The table below lists the distance to the site's neighbours and change in volume per atom of 8 point defects in crystals that contain titanium, all calculated with CHGNet 0.3.0 in the chgnet package.

| crystal | crystal structure | defect | mean distance to neighbours (Å) | change in volume (%) |
|---|---|---|---|---|
| La2Ti2O7 | Cmc2_1 | 7.14% As | 2.555 | 13.34 |
| HfTi2GeO8 | P3 | 12.5% N | 1.919 | 3.28 |
| Ba2ZrTiO6 | P4mm | 8.33% N | 2.087 | 0.66 |
| TiSi2C3 | P6_3mc | 5.56% N | 1.939 | -0.25 |
| Ba2TiSnO6 | Fm-3m | Ni-doped, cell of 40 atoms | 2.136 | -0.57 |
| KLaTi2O6 | P4/mmm | Na-doped, cell of 40 atoms | 2.838 | -0.58 |
| Ti5Ge3O | P6_3/mcm | Mn-doped, cell of 36 atoms | 2.574 | -1.44 |
| Ti5Ge3 | P6_3/mcm | 10% V | 2.623 | -1.70 |

Crystals with a larger change in volume per atom tend to have a smaller distance to the site's neighbours. Contrary to this tendency, La2Ti2O7 with 7.14% As has a larger change in volume per atom than TiSi2C3 with 5.56% N (13.34 % against -0.25 %), while its distance to the site's neighbours is larger (2.555 Å against 1.939 Å). As for the distance to the site's neighbours, the two ends of the range are marked by Na-doped KLaTi2O6 with 2.838 Å and by HfTi2GeO8 with 12.5% N with 1.919 Å.